This table gives calculated values of the Fermi velocity and density of states near the Fermi level for 10 crystals with the rock-salt structure that contain selenium. The calculations used PBE and were carried out in FLEUR MaX-R8.1. The atomic positions and cell shapes were taken from earlier relaxations carried out with PBEsol. The column for mean atomic mass is derived from the composition of each crystal rather than from the calculations.

```
crystal  mean Fermi velocity (×10⁵ m/s)  DOS within 0.2 eV of the Fermi level (states/eV per atom)  mean atomic mass (u)
VSe                                1.98                                                      1.341                  65.0
NiSe                               7.11                                                      0.717                  68.8
MnSe                               5.60                                                      0.587                  67.0
PdSe                               9.48                                                      0.570                  92.7
PtSe                              11.15                                                      0.506                 137.0
CuSe                               8.53                                                      0.493                  71.3
YSe                                8.53                                                      0.491                  83.9
InSe                               8.61                                                      0.485                  96.9
LuSe                               8.86                                                      0.458                 127.0
ZnSe                               4.84                                                      0.278                  72.2
```

Of all the entries, PtSe shows the highest Fermi velocity (11.15 ×10⁵ m/s), while VSe shows the lowest Fermi velocity (1.98 ×10⁵ m/s). As a rule, though with some deviations, the crystals whose mean atomic mass is higher are also those whose Fermi velocity is higher.

One deviation concerns ZnSe and NiSe. The mean atomic mass is higher for ZnSe, at 72.2 u against 68.8 u, but the Fermi velocity of ZnSe, 4.84 ×10⁵ m/s, is lower than that of NiSe, 7.11 ×10⁵ m/s. In the series NiSe 7.11 ×10⁵ m/s, PdSe 9.48 ×10⁵ m/s, PtSe 11.15 ×10⁵ m/s, a single element is replaced by the next one down its group of the periodic table, and the Fermi velocity rises at each step. The crystals CuSe and ZnSe are almost equal in mean atomic mass (71.3 u and 72.2 u) but distinctly different in Fermi velocity (8.53 ×10⁵ m/s and 4.84 ×10⁵ m/s).